Listed below are 7 crystals of space group R-3m together with their elastic constant C12, density and basal-plane lattice thermal conductivity at 300 K, as calculated with PBEsol in VASP.

```
crystal     C12 (GPa)  density (g/cm³)  basal-plane lattice thermal conductivity at 300 K (W/(m K))
CsScSe2          21.8            4.947                                                            3
Ca2AsBr          22.2            3.558                                                            2
CsInS2           35.3            4.924                                                            2
GaIn3Cd2O8      120.6            6.839                                                           13
SiGe5N8         126.7            6.180                                                           48
Sc2GaInN4       137.9            6.183                                                            8
ScGaIn2N4       141.2            7.255                                                            4
```

Of the crystals in the table, ScGaIn2N4 has the highest elastic constant C12, at 141.2 GPa, and CsScSe2 the lowest, at 21.8 GPa. Crystals with a higher elastic constant C12 mostly show a higher density too, even if a few do not follow this pattern.

The tendency breaks down for Ca2AsBr and CsScSe2: Ca2AsBr has the higher elastic constant C12 of the two (22.2 GPa against 21.8 GPa), yet its density (3.558 g/cm³) is lower than that of CsScSe2 (4.947 g/cm³). If we separate out the 3 crystals that contain nitrogen, their mean elastic constant C12 comes to 135.3 GPa, while the rest average 50.0 GPa.